Calculated effective electron mass and effective hole mass for a set of crystals that contain sulfur

For 16 crystals that contain sulfur, effective electron mass and effective hole mass were calculated with PBE in FLEUR and are tabulated below. All crystal structures had been relaxed with PBEsol prior to these calculations. The mean atomic mass requires no calculation beyond the formula.

```
crystal       structure  electron mass (mₑ)  hole mass (mₑ)  mean atomic mass (u)
RbYS2              R-3m               0.544           0.561                  59.6
MgZn2S3            P3m1               0.204           0.542                  41.9
Sr3CaS4           Pm-3m               0.414           0.512                  53.9
CsLuS2             R-3m               0.438           0.505                  93.0
RbLuS2             R-3m               0.494           0.497                  81.1
Sr4SeS3           Pm-3m               0.402           0.487                  65.7
Ca2SeS           P4/mmm               0.394           0.430                  47.8
Hg2PbSeS2         I-4m2               0.299           0.381                 125.2
BaAg2S2           P-3m1               0.175           0.374                  83.4
ZnS         zinc blende               0.179           0.373                  48.7
Zn2Cd2SeS3         P3m1               0.129           0.362                  66.3
BeHgS2              R3m               0.150           0.361                  68.4
CaSnS2             R-3m               0.273           0.299                  55.7
MgPbSeS             R3m               0.278           0.297                  85.6
Zn2HgSeS2          P3m1               0.085           0.217                  79.1
AgAuS              Cmcm               0.116           0.126                 112.3
```

Where the effective electron mass is larger, the effective hole mass is usually larger too. One departure: Sr4SeS3 exceeds MgZn2S3 in effective electron mass (0.402 mₑ against 0.204 mₑ), while its effective hole mass of 0.487 mₑ is smaller than the 0.542 mₑ of MgZn2S3.